# Young's modulus, formation energy and minimum optical phonon frequency across crystals of space group Pmm2

The table lists the Young's modulus, formation energy and minimum optical phonon frequency of 14 crystals of space group Pmm2, which we calculate with LDA in CP2K.

| crystal | Young's modulus (GPa) | formation energy (eV/atom) | min. optical phonon at Γ (cm⁻¹) |
|---|---|---|---|
| HgPb3Te3S | 56 | -0.3052 | 24 |
| AlGaIn2Bi2As2 | 66 | -0.0938 | 31 |
| GaIn3Sb2As2 | 66 | -0.1417 | 37 |
| In4Sb3P | 63 | -0.1149 | 37 |
| Al2GaInSb4 | 76 | -0.1554 | 44 |
| GaInSbP | 83 | -0.1504 | 48 |
| In3BAs2P2 | 79 | -0.0160 | 48 |
| Zn4Te3Se | 71 | -0.4750 | 50 |
| GaSb3As3P | 61 | 0.0156 | 51 |
| Al4SbAs3 | 100 | -0.4032 | 69 |
| Al3BAs2P2 | 135 | -0.3116 | 75 |
| AlInAsP | 96 | -0.3746 | 79 |
| Si7Sn | 144 | 0.0599 | 82 |
| AlBSbAs | 131 | 0.1516 | 84 |

In most cases, the crystal with the higher Young's modulus also has the higher minimum optical phonon frequency. The tendency does not hold for Al2GaInSb4 and GaSb3As3P. With a Young's modulus of 76 GPa, Al2GaInSb4 exceeds GaSb3As3P (61 GPa) in this respect, but its minimum optical phonon frequency of 44 cm⁻¹ is lower than that of GaSb3As3P, which is 51 cm⁻¹. The highest Young's modulus belongs to Si7Sn, with 144 GPa. At the other end, the Young's modulus of HgPb3Te3S is lowest, with 56 GPa. The results do not reveal which of these crystals can be produced. Several of them remain purely theoretical.